## Computed density and mean nearest-neighbour distance: crystals of space group P3m1

The density and mean nearest-neighbour distance shown here for 10 crystals of space group P3m1 are calculated values. UPET was used, with PET-OMat-S as the method. The mean atomic mass is derived from the formula of each crystal rather than calculated. These results do not indicate which of the crystals can be made. Some of them have so far existed only on paper.

```
crystal      density (g/cm³)  mean nearest-neighbour distance (Å)  mean atomic mass (u)
NiAgIr2                15.81                               2.6224                137.75
Cd3Te2S                 5.27                               2.7167                104.08
HfWN2                  12.03                               2.0225                 97.59
Ga2In2SbAs3             5.23                               2.6088                 89.45
CoRu                   10.71                               2.5266                 80.00
Ti3Ta3Si2C4             8.71                               2.2449                 65.89
TiTa2CrN4               8.70                               1.9637                 64.72
TiMoSi                  5.90                               2.5252                 57.30
Si5SnPbC5               5.12                               1.9948                 43.87
Al3InN4                 4.39                               1.9252                 31.47
```

Among the listed crystals, the mean nearest-neighbour distance is largest for Cd3Te2S, at 2.7167 Å, and smallest for Al3InN4, at 1.9252 Å. When the crystals are compared by mean nearest-neighbour distance, those with the larger values are mostly found to have a higher mean atomic mass too. This does not hold for every pair. CoRu has a larger mean nearest-neighbour distance than HfWN2 (2.5266 Å against 2.0225 Å), but a lower mean atomic mass (80.00 u against 97.59 u). For HfWN2 and Si5SnPbC5, almost equal values of mean nearest-neighbour distance are found, 2.0225 Å and 1.9948 Å, while the mean atomic mass differs clearly: 97.59 u against 43.87 u.